Below you'll find mean nearest-neighbour distance and formation energy of 10 crystals that contain silicon, as calculated with PET-OMat-S in UPET. Unlike the other columns, the mean atomic mass follows from the formula alone.

| crystal | structure | mean atomic mass (u) | mean nearest-neighbour distance (Å) | formation energy (eV/atom) |
|---|---|---|---|---|
| Si3GeSnC3 | Cm | 38.95 | 1.99 | 0.447 |
| Si3Ge2C3 | Fmm2 | 33.19 | 2.00 | 0.278 |
| Si3Ge8Sn3 | Cm | 72.96 | 2.49 | 0.071 |
| Si5Ge | C2/m | 35.51 | 2.37 | 0.019 |
| NiSi2 | I4/mcm | 38.29 | 2.43 | −0.233 |
| MoSiGe | P2_1/m | 65.55 | 2.56 | −0.255 |
| ZrHfTi6Si8 | Cmmm | 48.85 | 2.63 | −0.506 |
| NiPtSi2 | Pm | 77.49 | 2.37 | −0.562 |
| Ta5Si3 | I4/mcm | 123.63 | 2.56 | −0.609 |
| Si2GeN4 | P2_1/m | 26.40 | 1.76 | −0.801 |

There's no obvious connection between mean atomic mass and formation energy in these numbers. Take Si3GeSnC3 and NiSi2: almost equal in mean atomic mass, at 38.95 u and 38.29 u, but clearly apart in formation energy, at 0.447 eV/atom and −0.233 eV/atom. If you take the 6 crystals that contain germanium, their formation energy averages −0.040 eV/atom, while the rest come to −0.478 eV/atom.